### Computed volume per atom and formation energy for crystals that contain selenium

Calculations with PET-MAD-S 1.6 in UPET gave the volume per atom and formation energy of 13 crystals that contain selenium, which are collected in the table below.

| crystal | structure | volume per atom (Å³) | formation energy (eV/atom) |
|---|---|---|---|
| BaAgSeF | P4/nmm | 22.570 | -2.31 |
| Sn4Te3Se | Pm-3m | 31.352 | -0.30 |
| PtSe | zinc blende | 22.416 | -0.02 |
| BaZrSe3 | P6_3/mmc | 28.859 | -1.90 |
| ScAuSe2 | I4_1/amd | 22.425 | -1.06 |
| Zr2As3Se | P4mm | 19.520 | -1.09 |
| NaInSe2 | R-3m | 24.018 | -1.02 |
| Pb5Te2Se3 | C2/m | 31.778 | -0.61 |
| PtSe | rock salt | 18.317 | -0.07 |
| Mg2Zn3Se2S3 | R3m | 22.098 | -1.18 |
| HfTiSe4 | Cmmm | 24.209 | -1.27 |
| CdAu2SiSe4 | I-4 | 25.128 | -0.27 |
| Li2MgGeSe4 | I-42m | 24.066 | -1.06 |

The highest formation energy in the table was that of PtSe (zinc blende) (-0.02 eV/atom), and the lowest was that of BaAgSeF (-2.31 eV/atom). Within this table, the volume per atom showed no consistent dependence on the formation energy.